### Substitution energy, change in volume per atom and distance to the site's neighbours of germanium-doped crystals

This table covers 18 germanium-doped crystals. For each, the substitution energy, change in volume per atom and distance to the site's neighbours were computed with MACE-MPA-0. MACE was used.

| crystal | crystal structure | defect | substitution energy (eV) | change in volume (%) | mean distance to neighbours (Å) |
|---|---|---|---|---|---|
| Al2PN | R-3m | Ge-doped, cell of 28 atoms | 0.9 | 3.19 | 2.558 |
| MgAlInO4 | R3m | Ge-doped, cell of 28 atoms | 4.6 | 2.15 | 1.916 |
| KAlSiO4 | P31c | Ge-doped, cell of 42 atoms | 3.7 | 1.21 | 1.756 |
| Si4SnC5 | P3m1 | Ge-doped, cell of 30 atoms | 1.2 | 1.03 | 2.006 |
| GaP | wurtzite | Ge-doped, cell of 36 atoms | 1.1 | 0.91 | 2.411 |
| GaB2P3 | I-4m2 | Ge-doped, cell of 30 atoms | 0.9 | 0.87 | 2.040 |
| AlN | wurtzite | Ge-doped, −1.5% biaxial strain in the (0001) plane, cell of 36 atoms | 3.2 | 0.86 | 1.890 |
| AlInP2 | R3m | Ge-doped, cell of 28 atoms | 1.1 | 0.79 | 2.537 |
| PdPtSi2 | P4mm | Ge-doped, cell of 32 atoms | 0.4 | 0.77 | 2.578 |
| W3MoSi8 | P2/m | Ge-doped, cell of 24 atoms | 0.7 | 0.74 | 2.652 |
| Mo3Si | Pm-3n | Ge-doped, cell of 32 atoms | 0.6 | 0.33 | 2.777 |
| AlCo2Si2 | P-3m1 | Ge-doped, cell of 45 atoms | 1.0 | -0.08 | 2.368 |
| TiNbAl2Ru4 | R-3m | Ge-doped, cell of 32 atoms | 0.4 | -0.22 | 2.653 |
| Ga2TeS2 | I4_1md | Ge-doped, cell of 30 atoms | 1.3 | -0.81 | 2.395 |
| In3SbP2 | P3m1 | Ge-doped, +2% biaxial strain in the (0001) plane, cell of 24 atoms | 0.3 | -1.06 | 2.625 |
| Ga4SbAs2P | R3m | Ge-doped, cell of 32 atoms | 0.1 | -1.59 | 2.438 |
| Rh2Bi | antifluorite | Ge-doped, cell of 24 atoms | -1.5 | -2.28 | 2.515 |
| Li6PtPb2 | P-62m | Ge-doped, cell of 27 atoms | -0.2 | -3.24 | 2.862 |

Of all entries, the substitution energy of Ge-doped MgAlInO4 is highest (4.6 eV). That of Ge-doped Rh2Bi is lowest (-1.5 eV). The distance to the site's neighbours and the substitution energy tend to move in opposite directions. A larger distance to the site's neighbours is mostly found with a lower substitution energy. One exception is Ge-doped Mo3Si compared with Ge-doped Rh2Bi: Ge-doped Mo3Si has the larger distance to the site's neighbours of the two (2.777 Å against 2.515 Å), yet its substitution energy is higher (0.6 eV against -1.5 eV). Ge-doped W3MoSi8 and Ge-doped Ga4SbAs2P also go against the tendency. Ge-doped W3MoSi8 has the larger distance to the site's neighbours (2.652 Å against 2.438 Å). Yet its substitution energy is higher than that of Ge-doped Ga4SbAs2P: 0.7 eV against 0.1 eV. A close pair in distance to the site's neighbours is formed by Ge-doped AlInP2 and Ge-doped Rh2Bi, with 2.537 Å and 2.515 Å. In substitution energy they are clearly apart: 1.1 eV and -1.5 eV. The defects carry no charge. Energies are stated for exchange of atoms with the pure elements.